**Computed values of bulk modulus, longitudinal speed of sound and volume per atom: crystals of space group R-3m**

Listed below are 12 crystals of space group R-3m with their bulk modulus, longitudinal speed of sound and volume per atom, as obtained from MACE-MPA-0 calculations in MACE.

\begin{tabular}{lrrr}
\hline
crystal & bulk modulus (GPa) & longitudinal speed of sound (km/s) & volume per atom (Å³) \\
\hline
Al3In2N5 & 225.89 & 8.1 & 10.27 \\
ZrHfO4 & 238.76 & 6.6 & 11.16 \\
ZrHf4N5 & 271.44 & 6.0 & 11.78 \\
Hf5CN4 & 273.63 & 5.9 & 11.79 \\
Zr4MoN5 & 238.30 & 7.1 & 11.92 \\
In2Fe4Co & 136.51 & 4.9 & 14.21 \\
NiRuSi4 & 153.90 & 5.8 & 14.37 \\
MnCuS2 & 62.83 & 4.8 & 16.68 \\
MnS & 53.88 & 4.8 & 16.75 \\
Zr2FePt3 & 198.27 & 4.8 & 17.05 \\
NaCrS2 & 65.21 & 6.0 & 18.24 \\
Ga6O & 41.06 & 3.8 & 21.23 \\
\hline
\end{tabular}

Where the volume per atom is larger, the bulk modulus is mostly lower. The tendency does not hold in every case. Compare Hf5CN4 and Al3In2N5: the former has the larger volume per atom (11.79 Å³ against 10.27 Å³), but its bulk modulus is higher (273.63 GPa against 225.89 GPa). Averaged over the 3 crystals that contain sulfur, the bulk modulus is 60.64 GPa. Over the others it is 197.53 GPa.